**Computed effective electron mass and band gap for a set of crystals of space group C2/c that contain oxygen**

For 6 crystals of space group C2/c that contain oxygen, the effective electron mass and band gap were computed with PBE. The program used was GPAW 26.7.0. The table summarises the results. We should point out that the mean atomic mass is simply obtained from the formula and was not calculated.

```
crystal    electron mass (mₑ)  mean atomic mass (u)  band gap (eV)
MgH2SeO5                  1.0                 20.59            3.4
ZrMo2O8                   1.6                 37.37            2.8
ZnH2SeO5                  1.1                 25.15            2.8
SiGe2SnO8                 0.2                 35.00            1.5
GeSnO3                    0.4                 47.87            1.3
Cu2GeO2                   0.5                 46.34            1.2
```

When we compare mean atomic mass and band gap, we find that they tend to move in opposite directions: a higher mean atomic mass mostly goes with a smaller band gap. Not every crystal fits this picture. For ZrMo2O8 the mean atomic mass is 37.37 u, which is higher than the 35.00 u of SiGe2SnO8, but for SiGe2SnO8 the band gap is 1.5 eV, and that of ZrMo2O8, 2.8 eV, is larger. The 3 crystals that contain germanium have a mean band gap of 1.3 eV, while the others have a mean of 3.0 eV.